The table below covers 13 crystals of two elements. The mean nearest-neighbour distance, cohesive energy and band gap in it were calculated with r2SCAN, using VASP.

\begin{tabular}{lrrrr}
\hline
crystal & structure & mean nearest-neighbour distance (Å) & cohesive energy (eV/atom) & band gap (eV) \\
\hline
CaSe & P6\_3/mmc & 2.89 & 4.489 & 2.92 \\
Na3P & ReO3 type & 2.74 & 1.946 & 0.60 \\
MgSe & NiAs type & 2.74 & 3.579 & 3.11 \\
AlSb & wurtzite & 2.67 & 3.322 & 1.38 \\
AlSb & P4\_2/mnm & 2.66 & 3.252 & 1.08 \\
MgS & NiAs type & 2.60 & 3.988 & 4.06 \\
GaAs & wurtzite & 2.45 & 3.299 & 0.94 \\
Ag3P & R-3m & 2.39 & 2.783 & 1.21 \\
Ga2Se3 & Imm2 & 2.38 & 3.345 & 1.04 \\
CaF2 & Pnnm & 2.25 & 5.427 & 7.54 \\
CaF2 & rutile & 2.25 & 5.429 & 7.55 \\
Ga2S3 & Imm2 & 2.25 & 3.708 & 1.96 \\
CaC2 & P4\_2/mnm & 1.66 & 5.863 & 2.27 \\
\hline
\end{tabular}

Now compare cohesive energy with band gap: crystals with a higher cohesive energy mostly have a larger band gap too. Not every crystal fits, though. CaC2 has a cohesive energy of 5.863 eV/atom against 3.988 eV/atom for MgS, but its band gap, at 2.27 eV, is smaller than the 4.06 eV of MgS. For cohesive energy, the two ends are CaC2 at 5.863 eV/atom and Na3P at 1.946 eV/atom.